Here, 13 point defects in crystals that contain aluminium are listed with their change in volume per atom and distance to the site's neighbours. Each value was computed with MACE-MPA-0 in MACE 0.3.16.

```
crystal	crystal structure	defect	change in volume (%)	mean distance to neighbours (Å)
AlGaAsN	P3m1	25% Zn	-1.98	1.9856
AlN	wurtzite	25% O	2.85	1.9887
GaAlP2	P-4m2	N-doped, cell of 32 atoms	-3.59	2.0490
Al6C3N2	R-3m	Sn-doped, cell of 44 atoms	1.79	2.1405
Al3Ga3As2N4	Cm	Si-doped, cell of 24 atoms	4.18	2.3663
Sc3AlN4	Pm-3m	Si-doped, cell of 32 atoms	3.88	2.4069
Al6Co	I4/mmm	Cu-doped, cell of 35 atoms	0.84	2.5183
Al2AsP	P-4m2	Cd-doped, cell of 32 atoms	2.00	2.6100
Al2InAsP2	P3m1	Se-doped, cell of 54 atoms	0.06	2.6322
Al6SbAs4P	C222	25% Te	3.47	2.6881
Hf4Al3	P6/mmm	25% Y, +3% biaxial strain in the (0001) plane	4.02	2.7796
ThAlRh	P-62m	16.7% Zn	-0.31	2.8424
ZrAl3	I4/mmm	Zn-doped, cell of 32 atoms	0.00	2.8963
```

The change in volume per atom does not show a clear connection to the distance to the site's neighbours here.